# Crystals of space group P-4m2: density, volume per atom and formation energy

Calculations with PBEsol in VASP 6.6.1 give the density, volume per atom and formation energy of the 10 crystals of space group P-4m2 listed in the table below. The mean atomic mass in the table is not a result of the calculations. It follows directly from the formula.

```
crystal,density (g/cm³),mean atomic mass (u),volume per atom (Å³),formation energy (eV/atom)
ZrTa5Au2,16.23,173.7,17.77,-0.118
ScGa5N6,5.59,39.8,11.83,-0.769
Zr3TiO8,5.78,37.5,10.76,-3.382
GaAlSb2,4.88,85.1,28.95,-0.109
Ti2ZnCuSi4,5.15,42.1,13.58,-0.513
Zr3GeO8,6.03,39.5,10.88,-2.958
GaAu2Sn2Sb,9.63,137.1,23.65,-0.097
BSbP2,4.57,48.6,17.65,0.146
CsVCuN2,5.49,55.1,16.67,-0.334
Al2BiSb,5.22,96.2,30.60,0.001
```

The volume per atom spans a range from 10.76 Å³ for Zr3TiO8 up to 30.60 Å³ for Al2BiSb. Crystals with a larger volume per atom tend to have a higher mean atomic mass as well, though the rule is not without exceptions. Exceptions exist, and GaAlSb2 and ZrTa5Au2 provide one. Although GaAlSb2 has the larger volume per atom of the two, 28.95 Å³ against 17.77 Å³, its mean atomic mass of 85.1 u is lower than that of ZrTa5Au2, 173.7 u. A similar volume per atom does not mean a similar mean atomic mass, as ZrTa5Au2 and BSbP2 show. Their volume per atom is 17.77 Å³ and 17.65 Å³, their mean atomic mass 173.7 u and 48.6 u.